We look at 17 films that contain tantalum in this table. The surface energy and work function were calculated with r2SCAN, using the unnamed plane-wave code.

\begin{tabular}{lrrrr}
\hline
crystal & crystal structure & film & surface energy (J/m²) & work function (eV) \\
\hline
HfTaNbC3(110) & I4mm & 4.5 Å & 1.853 & 3.144 \\
TaNbAsP(100) & Imm2 & 10.1 Å & 2.522 & 4.731 \\
ZrTa2N3(10-10) & P-62m & 13.7 Å & 3.017 & 4.791 \\
TiTaNbC3(11-20) & P3m1 & 4.6 Å & 3.707 & 3.975 \\
Ta2NbSi2Ge4(001) & C222 & 13.4 Å & 1.941 & 4.391 \\
Ta2WCN2(010) & Amm2 & 13.2 Å & 3.578 & 4.278 \\
TiTa3(110) & Fm-3m & 7.0 Å & 2.379 & 4.833 \\
TaMoCN(11-20) & P-6m2 & 10.8 Å & 1.410 & 3.285 \\
ZrTaIr2Si2(100) & Pmn2\_1 & 3.9 Å & 2.460 & 4.094 \\
TaGe2(0001) & P6\_222 & 17.9 Å & 1.839 & 4.449 \\
YTaC2(10-10) & R-3m & 3.8 Å & 2.865 & 3.400 \\
TaNb5N6(10-10) & P-62m & 8.9 Å & 3.198 & 4.130 \\
TaN(11-20) & WC type & 4.4 Å & 3.547 & 4.300 \\
TaSi2(11-20) & P6\_222 & 6.4 Å & 2.223 & 4.281 \\
TaMoO4(100) & Cmmm & 6.9 Å & 1.037 & 4.168 \\
TiTaSi4(010) & Amm2 & 5.3 Å & 2.043 & 4.677 \\
HfTa2Nb2C5(010) & Cm & 8.9 Å & 1.622 & 3.461 \\
\hline
\end{tabular}

The surface energy and the work function do not follow each other in any clear way in this set. Here is a pair with almost the same surface energy: HfTaNbC3(110) at 1.853 J/m², TaGe2(0001) at 1.839 J/m². The work function tells them apart. It is 3.144 eV for HfTaNbC3(110) and 4.449 eV for TaGe2(0001).